### Crystals that contain silicon: band gaps

Here you will find calculated values of the band gaps for 18 crystals that contain silicon. The calculations were done with HSEsol in VASP 6.6.1. The crystal structures had been relaxed with PBEsol before these calculations were made. The mean atomic mass needs no calculation. It is given by the formula of each crystal.

| crystal | structure | mean atomic mass (u) | band gap (eV) |
|---|---|---|---|
| SiO2 | P4_32_12 | 20 | 7.31 |
| SiO2 | Fd-3m | 20 | 7.21 |
| NaAlSi2O6 | C2/c | 20 | 7.11 |
| NaScSi2O6 | C2/c | 22 | 7.01 |
| Sc2Si2O7 | C2/m | 23 | 6.39 |
| ZrHf2SiO8 | I-4m2 | 50 | 5.73 |
| SiGeO4 | P-42_1m | 27 | 4.96 |
| HfSi2SnO8 | Immm | 40 | 4.35 |
| SiO2 | fluorite | 20 | 3.45 |
| Mg2SiS4 | spinel | 29 | 2.18 |
| TiSiC2 | P-4m2 | 25 | 1.54 |
| SiGe | P2_1 | 50 | 1.28 |
| Si5Ge3 | Cm | 45 | 1.04 |
| Si9Ge | I-4m2 | 33 | 1.04 |
| RuSi | P2_13 | 65 | 0.76 |
| Ti3SiGe4 | P-43m | 58 | 0.27 |
| SiS2 | Pa-3 | 31 | 0.00 |
| NbCrSi4N6 | P-3m1 | 28 | 0.00 |

If the table is split into the 9 crystals that contain oxygen and the rest, the mean band gap is 5.95 eV for the first group and 0.90 eV for the second. There is a tendency, with some exceptions, for the band gap to be smaller in crystals where the mean atomic mass is higher. ZrHf2SiO8 and NbCrSi4N6 go against this tendency. The mean atomic mass of ZrHf2SiO8 (50 u) is higher than that of NbCrSi4N6 (28 u), yet its band gap (5.73 eV) is larger than the band gap of NbCrSi4N6 (0.00 eV).